### Minimum direct gap and mean nearest-neighbour distance for a set of crystals of two elements

For 16 crystals of two elements, minimum direct gap and mean nearest-neighbour distance were computed at the WC level using ABINIT 10.8.3 and are summarized in the table.

| crystal | minimum direct gap (eV) | mean nearest-neighbour distance (Å) |
|---|---|---|
| ZnTe (zinc blende) | 1.22 | 2.629 |
| GeTe (rock salt) | 0.17 | 2.959 |
| SiO2 (P6_222) | 5.88 | 1.610 |
| WO3 (ReO3 type) | 1.58 | 1.905 |
| K2Te (antifluorite) | 2.24 | 3.516 |
| LiCl (rock salt) | 6.29 | 2.539 |
| Li2Te (antifluorite) | 3.07 | 2.800 |
| ZnO (rock salt) | 2.28 | 2.133 |
| SnO2 (P3_121) | 1.83 | 1.951 |
| GeO2 (Fd-3m) | 2.83 | 1.720 |
| SnO2 (Fd-3m) | 1.47 | 1.920 |
| RbBr (rock salt) | 4.26 | 3.442 |
| SiO2 (P3_121) | 6.12 | 1.613 |
| Si5Ge (P3m1) | 1.37 | 2.357 |
| BaF2 (fluorite) | 7.03 | 2.666 |
| LiI (wurtzite) | 4.30 | 2.749 |

K2Te has the largest mean nearest-neighbour distance in the table (3.516 Å), and SiO2 (P6_222) has the smallest mean nearest-neighbour distance (1.610 Å). Mean nearest-neighbour distance varies independently of minimum direct gap across the listed crystals, as far as the table shows. Despite similar minimum direct gap (2.24 eV for K2Te, 2.28 eV for ZnO), the mean nearest-neighbour distance differs markedly: 3.516 Å against 2.133 Å.